Listed below are 12 crystals of three elements with their minimum direct gaps, calculated in VASP at the PBEsol level. Before these calculations, all structures had been relaxed with PBE. The calculations do not determine the mean atomic mass, which the formula gives.

```
crystal   structure  minimum direct gap (eV)  mean atomic mass (u)
Zr3Si3N8       Imm2                      1.3                 33.57
Sc2GaN3       P-3m1                      1.9                 33.61
Ge2N2O       Cmc2_1                      2.6                 37.85
Sr3CaF8       Pm-3m                      6.6                 37.91
ScInO3         C2/m                      3.0                 41.55
ScInN2       P4/mmm                      0.6                 46.95
WMoO6          Pmm2                      0.7                 46.97
ZnCdP4         F222                      1.5                 50.28
NaBiO2         C2/m                      1.6                 65.99
Ba2SnS4        Ama2                      2.3                 74.52
Ge2TeS           Cm                      0.6                 76.23
ScTl3F6       Fm-3m                      3.5                 77.21
```

In this set, the mean atomic mass does not follow the minimum direct gap in any clear way.